## Computed maximum zone-centre phonon frequency without LO shift, electronic permittivity and volume per atom for crystals that contain titanium

We calculate the maximum zone-centre phonon frequency without LO shift, electronic permittivity and volume per atom of 7 crystals that contain titanium with PBE, using VASP, and collect the results in the table below.

```
crystal     structure  max. phonon at Γ, no LO shift (cm⁻¹)  electronic relative permittivity  volume per atom (Å³)
Zr2HfTiO8       P-42m                                714.58                              5.69                11.034
SrHfTiPbO6      F-43m                                812.33                              6.27                13.267
TiGeO4         I4_1md                                780.79                              6.29                10.250
TiGe2SnO6        Amm2                                712.83                              5.78                13.357
Ba2TiSnO6        Pmm2                                647.78                              5.19                14.079
Sr2ZrTiO6       Fm-3m                                813.94                              5.31                13.339
TiSn3O8         I-42m                                687.71                              5.80                11.476
```

Ba2TiSnO6 has the largest volume per atom in the table (14.079 Å³), and TiGeO4 has the smallest volume per atom (10.250 Å³). A larger volume per atom largely goes together with a lower electronic permittivity, though not for every pair of crystals. SrHfTiPbO6 departs from this trend: its volume per atom is larger than that of Zr2HfTiO8 (13.267 Å³ against 11.034 Å³), yet its electronic permittivity is higher (6.27 against 5.69).

The results do not reveal which of these crystals can be produced. Several of them remain purely theoretical.